Computed minimum direct gap and mean nearest-neighbour distance across crystals of space group P4/mbm

Below are the minimum direct gap and mean nearest-neighbour distance for 15 crystals of space group P4/mbm, calculated with PBEsol as implemented in GPAW 26.7.0.

| crystal | minimum direct gap (eV) | mean nearest-neighbour distance (Å) |
|---|---|---|
| CsPbI3 | 1.274 | 3.304 |
| K3SiBr7 | 1.794 | 2.786 |
| WSe3 | 0.604 | 2.295 |
| Tl3GeF7 | 3.406 | 2.182 |
| SrHfO3 | 3.760 | 2.181 |
| WS3 | 1.254 | 2.166 |
| SrSnO3 | 2.303 | 2.159 |
| SrTiO3 | 1.941 | 2.108 |
| NaTaO3 | 2.637 | 2.087 |
| AgNbO3 | 0.795 | 2.082 |
| NaNbO3 | 1.961 | 2.079 |
| K3SiF7 | 6.133 | 2.069 |
| K3SiH7 | 2.924 | 2.013 |
| MoTeO6 | 0.305 | 1.894 |
| Na3SiH7 | 2.198 | 1.890 |

Looking at the mean nearest-neighbour distance, the extremes are CsPbI3 at 3.304 Å and Na3SiH7 at 1.890 Å. Comparing the mean nearest-neighbour distance with the minimum direct gap row by row, no consistent pattern shows up.